Crystals that contain zinc: bulk modulus, maximum zone-centre phonon frequency without LO shift, volume per atom and Young's modulus

The table below lists the bulk modulus, maximum zone-centre phonon frequency without LO shift, volume per atom and Young's modulus of 14 crystals that contain zinc, all calculated with Stillinger-Weber in LAMMPS 22 Jul 2025.

\begin{tabular}{lrrrrr}
\hline
crystal & structure & bulk modulus (GPa) & max. phonon at Γ, no LO shift (cm⁻¹) & volume per atom (Å³) & Young's modulus (GPa) \\
\hline
ZnS & wurtzite & 79.5 & 473.8 & 19.7 & 61.0 \\
Zn4CdS5 & R3m & 79.5 & 463.1 & 20.7 & 78.2 \\
Zn3HgTeS3 & Cm & 85.5 & 439.4 & 23.1 & 78.4 \\
ZnHg3SeS3 & Pm & 68.6 & 414.2 & 24.5 & 68.0 \\
Zn2Hg2Te3S & Pm & 56.5 & 392.6 & 28.3 & 47.0 \\
Zn5HgSe6 & P3m1 & 61.8 & 332.6 & 23.6 & 67.7 \\
ZnHgSe2 & Cm & 58.5 & 313.2 & 25.3 & 59.6 \\
Zn3Te2Se & Cmc2\_1 & 67.3 & 312.5 & 26.5 & 73.1 \\
ZnCd2HgSe4 & P-4m2 & 55.9 & 306.5 & 26.5 & 69.2 \\
Zn3Hg2Te4Se & Imm2 & 49.8 & 295.0 & 29.2 & 48.7 \\
ZnTe & zinc blende & 51.1 & 279.6 & 28.4 & 53.0 \\
Zn3HgTe4 & P6\_3mc & 51.1 & 273.0 & 29.6 & 51.1 \\
Zn2CdHgTe4 & I-4 & 47.5 & 264.1 & 31.0 & 49.3 \\
Zn2CdHg3Te6 & P3m1 & 46.4 & 263.2 & 31.8 & 45.5 \\
\hline
\end{tabular}

There is a general tendency for the maximum zone-centre phonon frequency without LO shift to be lower where the volume per atom is larger, with some exceptions. The trend breaks for Zn2Hg2Te3S relative to ZnHgSe2, where a larger volume per atom (28.3 Å³ rather than 25.3 Å³) comes with a maximum zone-centre phonon frequency without LO shift that is higher, namely 392.6 cm⁻¹ rather than 313.2 cm⁻¹. Zn2Hg2Te3S and ZnTe are close in volume per atom (28.3 Å³ compared with 28.4 Å³) while their maximum zone-centre phonon frequency without LO shift values, 392.6 cm⁻¹ and 279.6 cm⁻¹, are well apart. The maximum zone-centre phonon frequency without LO shift is highest for ZnS, at 473.8 cm⁻¹, and lowest for Zn2CdHg3Te6, at 263.2 cm⁻¹. Taking only the 5 crystals that contain sulfur, the average maximum zone-centre phonon frequency without LO shift is 436.6 cm⁻¹, compared with 293.3 cm⁻¹ for those that do not.